### Copper-doped crystals that contain silver and their distance to the site's neighbours, change in volume per atom and substitution energy

We calculated the distance to the site's neighbours, change in volume per atom and substitution energy of 7 copper-doped crystals that contain silver with PET-MAD-S 1.6, using UPET. The results are given in the table.

| crystal | crystal structure | defect | mean distance to neighbours (Å) | change in volume (%) | substitution energy (eV) |
|---|---|---|---|---|---|
| Ta2Al5Ag | P4/mmm | Cu-doped, cell of 32 atoms | 2.7818 | -1.3 | -0.9 |
| LiTa2AgO6 | R3 | Cu-doped, cell of 40 atoms | 2.0871 | -1.8 | 0.0 |
| AgAu7 | Fm-3m | Cu-doped, cell of 32 atoms | 2.8692 | -1.0 | 0.1 |
| Ag3Pt | Cu3Au type | Cu-doped, cell of 32 atoms | 2.8185 | -1.1 | 0.1 |
| TiAg | P4/nmm | Cu-doped, cell of 32 atoms | 2.8758 | -0.8 | 0.3 |
| Ag3Au | I4/mmm | Cu-doped, cell of 32 atoms | 2.8592 | -1.2 | 0.6 |
| Mg4Ag3Au | Im-3m | Cu-doped, cell of 32 atoms | 2.7782 | -1.4 | 0.9 |

- In general, a larger change in volume per atom goes with a larger distance to the site's neighbours, with some exceptions.
- An exception is Cu-doped Ag3Pt. Its change in volume per atom is larger than that of Cu-doped Ag3Au (-1.1 % against -1.2 %), but its distance to the site's neighbours is smaller: 2.8185 Å against 2.8592 Å.
- Of all entries, Cu-doped TiAg has the largest change in volume per atom (-0.8 %). Cu-doped LiTa2AgO6 has the smallest (-1.8 %).